## Band gap and ionisation energy of films that contain hydrogen

We ran HSE06@PBE calculations in GPAW 26.7.0 for 12 films that contain hydrogen. The table gives the resulting band gap and ionisation energy for each of them. For the geometry, we used structures that had already been relaxed with r2SCAN.

```
crystal        crystal structure    film  band gap (eV)  ionisation energy (eV)
Li4PH(001)                I4_1/a   6.0 Å           2.29                    3.85
Cs3HF2(001)                 Immm  12.8 Å           3.27                    3.91
LaHS(100)                 P4/nmm   8.1 Å           2.24                    4.56
SrCaOsH6(110)              F-43m   5.2 Å           3.15                    4.64
NaH(001)               rock salt   7.2 Å           4.07                    4.88
SrH2(001)                   Pnma  10.8 Å           4.03                    5.05
CaH2(010)                   Pnma   7.1 Å           4.28                    5.21
BaH2(100)                   Pnma  13.3 Å           3.83                    5.45
NaHO(010)                 P2_1/m  11.8 Å           4.27                    5.58
SrHBr(100)                P4/nmm   6.3 Å           4.74                    6.02
AgHF2(11-20)                R-3m   5.5 Å           4.07                    7.53
CdHClO(11-20)             P6_3mc   9.1 Å           4.40                    8.15
```

The largest band gap in the table belongs to SrHBr(100), with 4.74 eV, and the smallest to LaHS(100), with 2.24 eV. Crystals with a higher ionisation energy mostly have a larger band gap as well. An exception: BaH2(100) has an ionisation energy of 5.45 eV and NaH(001) one of 4.88 eV, so the ionisation energy of BaH2(100) is higher. Even so, the band gap of BaH2(100) (3.83 eV) is smaller than that of NaH(001) (4.07 eV). The tendency also breaks down for AgHF2(11-20) and CaH2(010). Although AgHF2(11-20) has a higher ionisation energy than CaH2(010), 7.53 eV versus 5.21 eV, its band gap of 4.07 eV is smaller than the 4.28 eV of CaH2(010).